Table of volume per atom and minimum direct gap, crystals of three elements

Calculation setup: r2SCAN+D3(BJ), code unnamed. The table gives volume per atom and minimum direct gap for 6 crystals of three elements. The mean atomic mass is not a calculated result. It follows directly from the formula.

| crystal | structure | mean atomic mass (u) | volume per atom (Å³) | minimum direct gap (eV) |
|---|---|---|---|---|
| H2C7O6 | P-1 | 12 | 10.210 | 2.207 |
| CdCN2 | R-3m | 38 | 13.058 | 2.827 |
| ZrSO | P4/nmm | 46 | 13.616 | 1.147 |
| Al4AsP3 | Cm | 34 | 20.841 | 2.052 |
| As3PS6 | Pm | 45 | 21.927 | 0.832 |
| Ga4Se3S | P3m1 | 68 | 23.812 | 1.587 |

Minimum direct gap ranges from 0.832 eV for As3PS6 to 2.827 eV for CdCN2. In most cases, the crystal with the larger minimum direct gap has the smaller volume per atom.

Compare CdCN2 with H2C7O6: minimum direct gap 2.827 eV against 2.207 eV, so CdCN2 has the larger minimum direct gap. Its volume per atom, 13.058 Å³, is still larger than the 10.210 Å³ of H2C7O6. For the 3 entries that contain sulfur, the average minimum direct gap comes to 1.189 eV, and for the remainder to 2.362 eV.